## Net spin moment per atom and degree of spin polarisation near the Fermi level of crystals that contain platinum

The net spin moment per atom and degree of spin polarisation near the Fermi level were calculated for 12 crystals that contain platinum. The method is PBE. The program is GPAW 26.7.0. The crystal structures were relaxed beforehand with a different method, PBEsol. Mean atomic mass is fixed by the formula. It is not an output of the calculations.

```
crystal       structure  mean atomic mass (u)  net moment per atom (μB)  degree of spin polarisation (%)
Fe3PtSiS2          R-3m                    65                      0.82                            34.07
FeNi6Pt          P4/mmm                    75                      0.86                            62.20
CoNi6Pt          P4/mmm                    76                      0.73                            72.03
Fe2Ni4PdPt         Pmmm                    81                      1.17                            61.03
FeCoNiPt           Pmm2                    92                      1.36                            60.69
VPdPt2Si2Ge2         Pm                    94                      0.16                             7.71
Co3Cu3Pt2         P-4m2                    95                      0.75                            65.73
Ni2Pt            I4/mmm                   104                      0.54                            67.08
Co2PdPt            Pmmm                   105                      1.10                            67.74
Fe2Co3Pt3         P-4m2                   109                      1.47                            44.63
VPtTe4             P2/m                   126                      0.27                            46.67
FeCuPt2          P4/mmm                   127                      0.99                            58.74
```

The largest value of the degree of spin polarisation near the Fermi level is 72.03 %, for CoNi6Pt. The smallest is 7.71 %, for VPdPt2Si2Ge2. The degree of spin polarisation near the Fermi level varies without a clear pattern as the mean atomic mass changes.

The 5 crystals that contain nickel have a mean degree of spin polarisation near the Fermi level of 64.61 %. The others have a mean of 46.47 %. For VPdPt2Si2Ge2, the mean atomic mass is 94 u and the degree of spin polarisation near the Fermi level is 7.71 %. For Co3Cu3Pt2, they are 95 u and 65.73 %. So the mean atomic mass matches closely, but the degree of spin polarisation near the Fermi level clearly differs.